# Crystals that contain aluminium: minimum direct gap, formation energy and volume per atom

Below are minimum direct gap, formation energy and volume per atom of 15 crystals that contain aluminium, calculated with r2SCAN using the unnamed code. The mean atomic mass is not a calculated result. It follows from the formula.

| crystal | structure | minimum direct gap (eV) | mean atomic mass (u) | formation energy (eV/atom) | volume per atom (Å³) |
|---|---|---|---|---|---|
| ZnAlInO4 | R3m | 2.4 | 38.7 | -2.29 | 11.176 |
| AlInAu2O4 | R-3m | 1.9 | 75.0 | -1.53 | 12.860 |
| BeAl2SiN4 | I-42m | 4.0 | 18.4 | -1.47 | 9.402 |
| YScAl2N4 | P4/mmm | 0.8 | 30.5 | -1.38 | 11.091 |
| Al5InN6 | P3m1 | 1.9 | 27.8 | -1.31 | 11.210 |
| YAl2GaN4 | I4/mmm | 2.3 | 33.6 | -0.95 | 10.561 |
| Al5As2P3 | I-4m2 | 1.9 | 37.8 | -0.70 | 21.452 |
| AlCd2AuSe4 | I-42m | 0.7 | 95.6 | -0.67 | 26.455 |
| Al4GaAs5 | Cm | 2.2 | 55.2 | -0.60 | 22.861 |
| Al4SbAs2P | Cm | 1.3 | 51.3 | -0.53 | 23.775 |
| AlGa3As2P2 | R3m | 1.6 | 56.0 | -0.53 | 21.527 |
| AlGa7As8 | Pm | 1.1 | 69.7 | -0.47 | 22.769 |
| AlGaIn4As6 | Cm | 0.5 | 83.8 | -0.43 | 26.439 |
| AlGaAg2Te4 | I-4 | 1.2 | 102.9 | -0.39 | 30.717 |
| AlGa2InSb4 | P3m1 | 0.3 | 96.0 | -0.21 | 30.526 |

Crystals with a larger volume per atom mostly have a higher formation energy as well. AlInAu2O4 and YAl2GaN4 go against this: AlInAu2O4 has the larger volume per atom of the two (12.860 Å³ against 10.561 Å³), yet its formation energy is lower, -1.53 eV/atom against -0.95 eV/atom.